**Table of effective electron mass and band gap: crystals that contain nitrogen**

Below are the effective electron mass and band gap of 9 crystals that contain nitrogen, as calculated using PBE in FLEUR. The geometries used here are those obtained from an earlier relaxation with PBEsol.

| crystal | structure | electron mass (mₑ) | band gap (eV) |
|---|---|---|---|
| Sc2InN3 | P-3m1 | 0.52 | 1.040 |
| YScGaN3 | Cmmm | 0.24 | 0.515 |
| YSc2InN4 | P4mm | 0.26 | 0.401 |
| AlB2PN2 | I-4m2 | 0.35 | 0.963 |
| YInN2 | R-3m | 0.19 | 1.715 |
| Y2ScGaN4 | R-3m | 0.32 | 0.581 |
| GaN | zinc blende | 0.16 | 1.780 |
| YSc2AlN4 | Pm | 0.72 | 1.619 |
| YIn2N3 | P-3m1 | 0.14 | 0.977 |

- The largest band gap belongs to GaN (1.780 eV) and the smallest to YSc2InN4 (0.401 eV).
- The band gap and the effective electron mass do not appear to be related in any consistent way here.
- For the 5 entries that contain scandium, the mean band gap is 0.831 eV. The remaining entries have a mean of 1.359 eV.

These results say nothing about whether every crystal listed can be synthesised. Some are known only from calculation.